Ionisation energy and mean nearest-neighbour distance of films that contain sodium

We calculated the ionisation energy and mean nearest-neighbour distance of 10 films that contain sodium with PBE, using the unnamed code, and collect the values below.

```
crystal           crystal structure                   film  ionisation energy (eV)  mean nearest-neighbour distance (Å)
NaNbO3(10-11)                     –  9 Å, O at the surface                     6.4                               1.9656
Na3LiI4(10-10)                 R-3m                  5.2 Å                     5.7                               2.9633
Na3ScCl6(010)                P2_1/c                 14.4 Å                     7.1                               2.5578
NaCuCl2(11-20)                 P3m1                  6.1 Å                     4.8                               2.3588
NaLaO2(110)                I4_1/amd                 10.2 Å                     3.5                               2.3010
Na4MgTe2Cl2(100)             I4/mmm                  8.8 Å                     4.3                               2.7871
Na2CoRuO4(010)                 C2/m                  6.1 Å                     3.4                               2.0281
NaLaSeO(11-20)                  R3m                  8.0 Å                     4.6                               2.3745
NaSnP(11-20)                 P6_3mc                  9.8 Å                     3.8                               2.6842
Na2FeCoF6(110)                 C2/m                  8.9 Å                     4.3                               2.0406
```

The ionisation energy spans from 3.4 eV for Na2CoRuO4(010) to 7.1 eV for Na3ScCl6(010). Knowing the mean nearest-neighbour distance of a crystal here says little about its ionisation energy.